**A table of volume per atom and density for crystals that contain zirconium**

For 14 crystals that contain zirconium, the volume per atom and density were calculated with PET-OMat-S in UPET, and the table gathers the results. One column stands apart: the mean atomic mass follows from the composition, not from the calculations.

| crystal | structure | mean atomic mass (u) | volume per atom (Å³) | density (g/cm³) |
|---|---|---|---|---|
| ZrTiSi2O8 | Pm | 27 | 19.948 | 2.24 |
| ZrSnS4 | I-4m2 | 56 | 26.525 | 3.53 |
| ZrTiO4 | P2/c | 34 | 13.155 | 4.27 |
| ZrTiSi4 | P-1 | 42 | 15.713 | 4.43 |
| Sr2ZrTiO6 | Pmm2 | 41 | 13.644 | 4.99 |
| ZrTi | P-3m1 | 70 | 20.425 | 5.65 |
| ZrWO5 | Pmm2 | 51 | 13.727 | 6.14 |
| ZrTaNb2Si8 | C222 | 57 | 15.193 | 6.22 |
| Zr6AlSn | Pm-3 | 87 | 21.809 | 6.60 |
| Zr2HfNbSi4 | Pmm2 | 71 | 17.582 | 6.68 |
| ZrWSi2 | P-6m2 | 83 | 17.503 | 7.86 |
| ZrTaC | P3m1 | 95 | 15.460 | 10.17 |
| ZrTa2WC4 | Cmmm | 86 | 11.389 | 12.48 |
| ZrIr6Si3Ge3 | P-6m2 | 119 | 15.742 | 12.55 |

Crystals with a higher mean atomic mass tend to have a higher density as well. ZrSnS4 and Sr2ZrTiO6 do not fit the pattern. The mean atomic mass of ZrSnS4, 56 u, is higher than that of Sr2ZrTiO6, 41 u, but its density is lower: 3.53 g/cm³ versus 4.99 g/cm³.

ZrSnS4 is the less dense of the two even though its atoms are heavier. The reason is that they take up more room, 26.525 Å³ per atom against 13.644 Å³ for Sr2ZrTiO6. Density is mean atomic mass divided by volume per atom, so the larger volume outweighs the greater mass. Among the 3 crystals that contain tantalum, the mean density is 9.62 g/cm³, compared with 5.90 g/cm³ among the others.